## Mean nearest-neighbour distance, band gap and surface energy of films that contain oxygen from calculation

The table lists the mean nearest-neighbour distance, band gap and surface energy of 12 films that contain oxygen, calculated with PBEsol in the unnamed plane-wave code.

```
crystal         crystal structure    film  mean nearest-neighbour distance (Å)  band gap (eV)  surface energy (J/m²)
MgVO3(010)                   Cmcm  10.1 Å                                 1.82            0.8                    0.8
WSiO4(100)                   Cmmm  12.7 Å                                 1.82            0.0                    1.4
ThTi2O6(010)                 C2/m   5.7 Å                                 1.89            2.9                    1.0
In2O3(0001)                  R-3c   9.7 Å                                 2.08            1.4                    1.2
CoAgO2(11-20)            P6_3/mmc   7.1 Å                                 1.91            0.0                    1.6
NbGaO4(010)                  Cmmm  13.4 Å                                 1.94            1.9                    0.3
HfTiO4(001)                  C2/m  14.4 Å                                 1.92            2.6                    1.5
Sr3SiO(100)                  Pnma  10.6 Å                                 2.61            0.1                    0.6
AlWO4(010)                 P2_1/c   9.0 Å                                 1.85            0.0                    1.1
CdSnO3(11-20)                 R-3   8.2 Å                                 2.06            1.2                    1.2
SrCu2O3(100)                 Cmmm   9.8 Å                                 1.98            0.0                    1.0
MgZn3O4(11-20)                R3m   6.4 Å                                 1.90            1.7                    1.1
```

Within this set, knowing the surface energy of a crystal says little about its band gap.